Calculated band gap and mean nearest-neighbour distance of sheets that contain nitrogen

Here are 9 sheets that contain nitrogen with their band gap and mean nearest-neighbour distance. Every value was computed with PBEsol, and the runs were done in GPAW.

| crystal | band gap (eV) | mean nearest-neighbour distance (Å) |
|---|---|---|
| Si4BrN4Cl3 | 2.63 | 2.0047 |
| Al4P3N | 1.21 | 2.0289 |
| Ti4BrN4Cl3 | 0.54 | 2.1507 |
| NbInBr2N2 | 1.28 | 2.2600 |
| TiIN | 0.00 | 2.2688 |
| TaBrN | 0.00 | 2.2695 |
| Hf4BrN4Cl3 | 2.04 | 2.2845 |
| Zr4BrN4Cl3 | 1.79 | 2.2948 |
| Zr2BrN2Cl | 1.77 | 2.3489 |

There is no clear link between the mean nearest-neighbour distance and the band gap in these results. Take NbInBr2N2 and TiIN. Their mean nearest-neighbour distance is almost the same, 2.2600 Å and 2.2688 Å, but the band gap comes out clearly different, 1.28 eV and 0.00 eV. Splitting the table helps here: crystals that contain chlorine (5 of them) average 1.75 eV in band gap, the remaining ones 0.62 eV.